**Computed minimum direct gaps for crystals of space group I-4**

The values in the table below are the minimum direct gaps of 7 crystals of space group I-4, calculated with TPSS using VASP. For the structures, I took the ones previously relaxed with r2SCAN. The column with the mean atomic mass needs no calculation, as it is fixed by the formula.

| crystal | mean atomic mass (u) | minimum direct gap (eV) |
|---|---|---|
| Hf2NbGaO8 | 53.97 | 3.35 |
| Hf2NbAlO8 | 50.41 | 3.34 |
| ZnCdGe2P4 | 55.87 | 1.20 |
| ZnIn2Se4 | 87.27 | 1.18 |
| Ga2HgSe4 | 93.70 | 1.11 |
| Ga2CuAgSe4 | 78.34 | 0.31 |
| MgCdPb2P4 | 84.38 | 0.15 |

Hf2NbGaO8 comes out with the largest minimum direct gap in the table (3.35 eV), and MgCdPb2P4 with the smallest minimum direct gap (0.15 eV). The mean atomic mass and the minimum direct gap broadly run against each other here, so that a higher mean atomic mass usually comes with a smaller minimum direct gap.

ZnIn2Se4 and Ga2CuAgSe4 go against the trend. With a mean atomic mass of 87.27 u, ZnIn2Se4 lies above Ga2CuAgSe4 at 78.34 u, while its minimum direct gap is larger, at 1.18 eV against 0.31 eV. Ga2HgSe4 is likewise out of line when set next to MgCdPb2P4. It has the higher mean atomic mass of the two (93.70 u, against 84.38 u for MgCdPb2P4), while its minimum direct gap of 1.11 eV is larger than the 0.15 eV found for MgCdPb2P4. The 3 crystals that contain selenium have a mean minimum direct gap of 0.87 eV, while the others average 2.01 eV.